Refractive index, minimum direct gap and static permittivity for a set of crystals that contain oxygen

In this table, 8 crystals that contain oxygen appear with their refractive index, minimum direct gap and static permittivity. None of the numbers were measured. All were calculated with r2SCAN in the unnamed plane-wave code.

| crystal | structure | long-wavelength refractive index | minimum direct gap (eV) | static relative permittivity |
|---|---|---|---|---|
| Na2MgC2O6 | R-3 | 1.55 | 5.4 | 6.72 |
| LuHO2 | Pmn2_1 | 1.87 | 5.0 | 11.63 |
| MgSnB2O6 | R-3 | 1.78 | 4.8 | 8.07 |
| Lu2O3 | R-3c | 1.99 | 4.6 | 14.34 |
| Li3VO4 | Pmn2_1 | 1.75 | 4.5 | 6.51 |
| CaSnO3 | R-3 | 1.89 | 4.1 | 10.13 |
| Ca2AuBrO2 | R-3m | 2.01 | 3.3 | 8.70 |
| HfSnO4 | P4/mmm | 2.23 | 1.5 | 26.51 |

On the whole, refractive index and minimum direct gap move in opposite directions: where the refractive index is higher, the minimum direct gap tends to be smaller. Against this tendency, LuHO2 has a higher refractive index than Li3VO4 (1.87 against 1.75) but a larger minimum direct gap (5.0 eV against 4.5 eV).

Of the entries, 3 contain tin. Their mean minimum direct gap is 3.5 eV, while the remaining crystals average 4.6 eV. Of all entries, Na2MgC2O6 has the largest minimum direct gap (5.4 eV) and HfSnO4 the smallest (1.5 eV).